Table of band gaps for crystals that contain gallium

The table lists the band gaps of 17 crystals that contain gallium, as calculated with revPBE in PySCF. Before these calculations, the structures were relaxed with PBEsol. No calculation is involved in the mean atomic mass, which is fixed by the formula.

```
crystal      structure  mean atomic mass (u)  band gap (eV)
Zn2GaAgS4       Pmn2_1                 54.57           1.68
GaIn2P3           P3m1                 65.38           0.65
TbZn2Ga        Heusler                 89.85           0.00
Hf3ZnGa3Co2        P-6                103.10           0.00
GaBP2           Pmc2_1                 35.62           0.29
GaW3N            Pm-3m                127.05           0.00
AlGa5N6           P3m1                 38.30           2.24
HfGaCo           P-62m                102.38           0.00
Al3Ga3AsP5        P3m1                 43.33           1.39
Al2GaSb3          P3m1                 81.49           0.62
Al2GaAs3          P3m1                 58.08           1.18
Ga2O3           Cmc2_1                 37.49           2.66
GaAl3N4           P3m1                 25.84           3.45
Al2GaP3           P3m1                 36.10           1.70
Al2GaNi2          P3m1                 48.21           0.00
AlGa2P3           P3m1                 43.23           1.72
Nb3Ga            Pm-3n                 87.11           0.00
```

Crystals with a larger band gap mostly have a lower mean atomic mass. An exception is seen for Zn2GaAgS4 and GaBP2: Zn2GaAgS4 has the larger band gap of the two (1.68 eV against 0.29 eV), yet its mean atomic mass is higher (54.57 u against 35.62 u). The band gap decreases steadily down the group in the series Al2GaP3 1.70 eV, Al2GaAs3 1.18 eV, Al2GaSb3 0.62 eV, in which only one element is varied. The 3 crystals that contain nitrogen have a mean band gap of 1.90 eV, against 0.85 eV for the remaining crystals.